The table lists ionisation energy, minimum direct gap and electron affinity for 12 films with (100) faces that contain oxygen, calculated with HSE06@PBE in GPAW 26.7.0. Before these calculations, all structures had been relaxed with PBE.

```json
[
  {"crystal": "SiO2(100)", "crystal structure": "rutile", "film": "14.8 Å", "ionisation energy (eV)": 9.9, "minimum direct gap (eV)": 6.519, "electron affinity (eV)": 3.407},
  {"crystal": "SnO2(100)", "crystal structure": "rutile", "film": "9.6 Å", "ionisation energy (eV)": 9.3, "minimum direct gap (eV)": 2.981, "electron affinity (eV)": 6.460},
  {"crystal": "MgNb2O6(100)", "crystal structure": "P-42_1m", "film": "9.5 Å", "ionisation energy (eV)": 8.9, "minimum direct gap (eV)": 5.058, "electron affinity (eV)": 3.908},
  {"crystal": "HfO2(100)", "crystal structure": "P4_2/mnm", "film": "4.9 Å", "ionisation energy (eV)": 8.9, "minimum direct gap (eV)": 5.954, "electron affinity (eV)": 3.068},
  {"crystal": "LiGeBO4(100)", "crystal structure": "I-4", "film": "4.6 Å", "ionisation energy (eV)": 8.3, "minimum direct gap (eV)": 5.610, "electron affinity (eV)": 2.700},
  {"crystal": "HgWTeO6(100)", "crystal structure": "P-42_1m", "film": "5.3 Å", "ionisation energy (eV)": 8.3, "minimum direct gap (eV)": 4.428, "electron affinity (eV)": 3.863},
  {"crystal": "LaClO(100)", "crystal structure": "P4/nmm", "film": "4.1 Å", "ionisation energy (eV)": 8.0, "minimum direct gap (eV)": 7.127, "electron affinity (eV)": 1.128},
  {"crystal": "YTaO4(100)", "crystal structure": "P2_1", "film": "10.3 Å", "ionisation energy (eV)": 7.9, "minimum direct gap (eV)": 4.905, "electron affinity (eV)": 3.048},
  {"crystal": "ZrHfO4(100)", "crystal structure": "I-4m2", "film": "6.0 Å", "ionisation energy (eV)": 7.7, "minimum direct gap (eV)": 5.810, "electron affinity (eV)": 2.120},
  {"crystal": "CsClO3(100)", "crystal structure": "Pmn2_1", "film": "16.4 Å", "ionisation energy (eV)": 7.4, "minimum direct gap (eV)": 6.761, "electron affinity (eV)": 0.807},
  {"crystal": "LaAlO3(100)", "crystal structure": "I4/mcm", "film": "8.1 Å", "ionisation energy (eV)": 7.3, "minimum direct gap (eV)": 5.625, "electron affinity (eV)": 1.737},
  {"crystal": "Si3SO5(100)", "crystal structure": "–", "film": "13 Å, S at the surface", "ionisation energy (eV)": 4.9, "minimum direct gap (eV)": 2.534, "electron affinity (eV)": 3.304}
]
```

Minimum direct gap and electron affinity tend to move in opposite directions: where minimum direct gap is larger, electron affinity is mostly smaller. Compare SiO2(100) and LiGeBO4(100): minimum direct gap 6.519 eV against 5.610 eV, electron affinity 3.407 eV against 2.700 eV. Here the larger minimum direct gap comes with an electron affinity that is larger. Of the crystals listed, SnO2(100) has the largest electron affinity and CsClO3(100) the smallest.